**Density of states near the Fermi level, work function and surface energy of films that contain titanium**

Calculations with PBEsol, performed in Quantum ESPRESSO, provide the density of states near the Fermi level, work function and surface energy of the 7 films that contain titanium tabulated below.

| crystal | crystal structure | film | DOS within 0.2 eV of the Fermi level (states/eV per atom) | work function (eV) | surface energy (J/m²) |
|---|---|---|---|---|---|
| Ti3CN2(100) | C2/m | 4.5 Å | 0.46 | 3.86 | 3.702 |
| TiAl2(010) | Cmmm | 6.0 Å | 0.42 | 4.29 | 1.761 |
| TiNbN2(11-20) | P-6m2 | 7.3 Å | 0.54 | 4.02 | 2.871 |
| ZrTi2N3(10-10) | P-3m1 | 5.3 Å | 0.55 | 4.10 | 2.986 |
| TiPdSi2(010) | Pmn2_1 | 17.2 Å | 0.51 | 4.69 | 1.046 |
| TiNiSi4(11-20) | R-3m | 5.5 Å | 0.59 | 4.69 | 1.703 |
| Ti2AlCo2Ir(010) | Amm2 | 5.6 Å | 0.91 | 4.52 | 2.396 |

The surface energy ranges from 1.046 J/m² for TiPdSi2(010) to 3.702 J/m² for Ti3CN2(100). As a rule, though not without exceptions, a higher surface energy is accompanied by a smaller work function. A counterexample is provided by ZrTi2N3(10-10) and TiNbN2(11-20). The former has the higher surface energy, 2.986 J/m² as opposed to 2.871 J/m², but the larger work function, 4.10 eV as opposed to 4.02 eV.